Point defects in crystals that contain tin: defect formation energy and density of states near the Fermi level

The table lists the calculated defect formation energy and density of states near the Fermi level of 20 point defects in crystals that contain tin, obtained with PBEsol in VASP.

| crystal | crystal structure | defect | defect formation energy (eV) | DOS within 0.4 eV of the Fermi level (states/eV per atom) |
|---|---|---|---|---|
| SnGeSiC | P3m1 | Sn vacancy (site 1 of 3), cell of 35 atoms | 3.90 | 0.247 |
| SiGe2Sn | P3m1 | Si interstitial, cell of 37 atoms | 2.15 | 0.208 |
| Ge6SnC | P3m1 | Ge vacancy (site 4 of 6), cell of 31 atoms | 2.08 | 0.237 |
| Si3Sn2C | P3m1 | C-on-Si antisite (next to 1 C), cell of 24 atoms | 2.05 | 0.179 |
| Ti2SnB | P6_3/mmc | B vacancy, cell of 31 atoms | 1.99 | 0.491 |
| Nb2SnC | P6_3/mmc | Sn vacancy, cell of 31 atoms | 1.88 | 0.510 |
| Si3Sn2 | R3m | Si vacancy (site 6 of 6), cell of 29 atoms | 1.54 | 0.203 |
| ZnSnSbAs | R3m | As vacancy, cell of 27 atoms | 1.26 | 0.142 |
| LiLaSnP2 | Pmmm | P vacancy, cell of 29 atoms | 1.14 | 0.361 |
| Si2GeSnC2 | Cm | C vacancy (next to 3 Si and 1 Sn), cell of 35 atoms | 0.92 | 0.147 |
| LiMgPtSn | F-43m | Li vacancy, cell of 31 atoms | 0.50 | 0.274 |
| LaSn3 | Cu3Au type | La interstitial, cell of 33 atoms | 0.47 | 0.526 |
| Si2GeSn | P3m1 | Sn-on-Ge antisite, cell of 36 atoms | 0.11 | 0.080 |
| AuSn | Cmcm | Au vacancy, −1.5% biaxial strain in the (11-20) plane, cell of 31 atoms | 0.08 | 0.372 |
| Si5Sn3 | P1 | Si-on-Sn antisite (next to 2 Si and 2 Sn), cell of 32 atoms | 0.08 | 0.148 |
| SnTe2 | Fd-3m | Sn-on-Te antisite, cell of 24 atoms | 0.04 | 0.516 |
| CoCuSn2 | P-3m1 | Cu-on-Co antisite, cell of 36 atoms | 0.02 | 0.586 |
| SiGe3Sn2 | P3m1 | Ge-on-Si antisite, cell of 24 atoms | -0.16 | 0.088 |
| MgSnN2 | P-6m2 | Li interstitial, cell of 33 atoms | -0.24 | 0.046 |
| Ba2TaSnO6 | P4/mmm | Ta-on-Sn antisite, cell of 40 atoms | -2.96 | 0.173 |

The density of states near the Fermi level of these crystals shows no clear dependence on their defect formation energy. Of the crystals listed, the Cu-on-Co antisite in CoCuSn2 has the highest density of states near the Fermi level (0.586 states/eV per atom) and the Li interstitial in MgSnN2 the lowest density of states near the Fermi level (0.046 states/eV per atom). The mean density of states near the Fermi level is 0.163 states/eV per atom for the 8 crystals that contain silicon and 0.353 states/eV per atom for the remainder. The energies refer to neutral defects and to the exchange of atoms with the pure elements.